Crystals that contain magnesium: calculated Fermi velocity and formation energy

The table lists the Fermi velocity and formation energy of 8 crystals that contain magnesium, as calculated with rSCAN in GPAW 26.7.0.

```
crystal,structure,mean Fermi velocity (×10⁵ m/s),formation energy (eV/atom)
LaMg3,Fm-3m,6.099,-0.15
LaMg,CsCl type,3.464,-0.13
YMg3,Fm-3m,6.763,-0.10
CaMg3,Fm-3m,6.753,-0.05
Mg2AuGe,F-43m,8.388,-0.05
SrMg3,Fm-3m,5.758,-0.02
Mg2AgGe,F-43m,8.671,0.07
Mg2CuGe,F-43m,9.444,0.12
```

The highest Fermi velocity in the table is found for Mg2CuGe (9.444 ×10⁵ m/s), the lowest for LaMg (3.464 ×10⁵ m/s). A tendency is seen for the formation energy to rise with the Fermi velocity: a higher Fermi velocity mostly goes with a higher formation energy. This tendency is not followed by YMg3 and SrMg3. Although YMg3 has the higher Fermi velocity (6.763 ×10⁵ m/s, compared with 5.758 ×10⁵ m/s for SrMg3), its formation energy of -0.10 eV/atom is lower than the -0.02 eV/atom of SrMg3. A mean Fermi velocity of 8.834 ×10⁵ m/s is found for the 3 crystals that contain germanium, compared with 5.767 ×10⁵ m/s for the rest. A steady fall of the Fermi velocity is found down the group in the series Mg2CuGe 9.444 ×10⁵ m/s, Mg2AgGe 8.671 ×10⁵ m/s, Mg2AuGe 8.388 ×10⁵ m/s.